# Formation energies for a set of crystals of three elements

For 14 crystals of three elements, I calculated the formation energies with PET-MAD-S 1.6 in UPET 0.3.1. The results are in the table below. The mean atomic mass in the table is not a result of the calculations. It follows directly from the formula.

\begin{tabular}{lrr}
\hline
crystal & formation energy (eV/atom) & mean atomic mass (u) \\
\hline
Ta2AsP (Imm2) & -0.82 & 116.9 \\
Al6As5P (Pm) & -0.63 & 47.3 \\
LaPd2Ge2 (I4/mmm) & -0.90 & 99.4 \\
Ti2AlRu (P3m1) & -0.24 & 55.9 \\
Cu2TeS (I-42d) & -0.20 & 71.7 \\
Cd2PbS3 (Imm2) & -0.69 & 88.0 \\
TiWN (P31m) & -0.95 & 81.9 \\
Hf3C2N (I4/mmm) & -1.45 & 95.6 \\
MgAuF3 (cubic perovskite) & -2.40 & 55.7 \\
LiZrPb2 (P4/nmm) & -0.24 & 128.1 \\
Rb2GeF6 (Fm-3m) & -3.02 & 39.7 \\
TiPtSi2 (Pmn2\_1) & -0.59 & 74.8 \\
Ag2BrCl (P4/mmm) & -0.44 & 82.8 \\
GaPt2Sb (Pmn2\_1) & -0.53 & 145.4 \\
\hline
\end{tabular}

In this table, the mean atomic mass and the formation energy do not appear to be related in any clear way. In the table, Cu2TeS has the highest formation energy and Rb2GeF6 the lowest formation energy, with values of −0.20 eV/atom and −3.02 eV/atom respectively. For Ti2AlRu and MgAuF3, the mean atomic mass hardly differs (55.9 u against 55.7 u), while the formation energy differs clearly (−0.24 eV/atom against −2.40 eV/atom).